### Table: density, volume per atom, density of states near the Fermi level and formation energy for crystals that contain titanium

In this table you will find 9 crystals that contain titanium. I computed their density, volume per atom, density of states near the Fermi level and formation energy with PBEsol, running GPAW.

```
crystal,structure,density (g/cm³),volume per atom (Å³),DOS within 0.2 eV of the Fermi level (states/eV per atom),formation energy (eV/atom)
Ti2Co5Ir,Amm2,10.361,11.7,1.4,-0.3238
TiIrSi2,P2_1/m,8.795,14.0,0.5,-0.6691
TiAlBi2O6,C2/m,8.433,11.6,0.3,-2.0670
TiNiGe2,Pmn2_1,7.303,14.3,0.4,-0.3975
TiGaNi,P-62m,7.231,13.5,0.7,-0.5939
Zr2HfTiSi4,Pm,6.549,16.5,0.3,-0.9329
ZrTiGe2,R-3m,6.458,18.3,0.3,-0.6617
Ti2SiGe,Pmc2_1,5.405,15.1,0.3,-0.7486
LaTiSi2,Pmn2_1,5.244,19.2,0.7,-0.6587
```

If we sort the table by volume per atom, TiAlBi2O6 comes at one end with 11.6 Å³ and LaTiSi2 at the other with 19.2 Å³. On the whole, crystals with a larger volume per atom have a lower density, though the rule is not strict. Compare Ti2Co5Ir and TiAlBi2O6. The volume per atom is 11.7 Å³ for Ti2Co5Ir and 11.6 Å³ for TiAlBi2O6, the density 10.361 g/cm³ and 8.433 g/cm³. Here the crystal with the larger volume per atom has the higher density, contrary to the trend. I find Ti2Co5Ir denser than TiAlBi2O6 even though its atoms take up more room. This follows entirely from the mean atomic mass, which is 72.8 u for Ti2Co5Ir and 58.9 u for TiAlBi2O6. The mean volume per atom is 16.2 Å³ for the 4 crystals that contain silicon and 13.9 Å³ for all others.